# How films that contain copper compare: mean nearest-neighbour distance and surface energy

UPET was used to compute the mean nearest-neighbour distance and surface energy of 10 films that contain copper with PET-OMat-S. The table collects the results.

\begin{tabular}{lrrrr}
\hline
crystal & crystal structure & film & mean nearest-neighbour distance (Å) & surface energy (J/m²) \\
\hline
Al2Cu(10-10) & CdI2 type & 4.9 Å & 2.464 & 1.0 \\
Ni2CuRu2(001) & C2/m & 5.4 Å & 2.494 & 3.1 \\
ZnCuS2(11-20) & P3m1 & 5.5 Å & 2.238 & 0.4 \\
TaAlCu2(110) & P4/mmm & 6.1 Å & 2.544 & 1.8 \\
Cu2AsCl(11-20) & P3m1 & 6.6 Å & 2.301 & 0.0 \\
NbCu(10-10) & NiAs type & 13.8 Å & 2.421 & 1.1 \\
CaCuP(11-20) & P6\_3/mmc & 4.0 Å & 2.419 & 1.0 \\
Mg2Cu2SnSb(100) & Pmn2\_1 & 6.5 Å & 2.624 & 0.8 \\
Cu2Pt(100) & I4/mmm & 4.1 Å & 2.503 & 1.8 \\
AlCuTe2(110) & I-42d & 4.2 Å & 2.557 & 0.3 \\
\hline
\end{tabular}

The mean nearest-neighbour distance ranges from 2.238 Å for ZnCuS2(11-20) up to 2.624 Å for Mg2Cu2SnSb(100). The surface energy and the mean nearest-neighbour distance show no clear link in this table.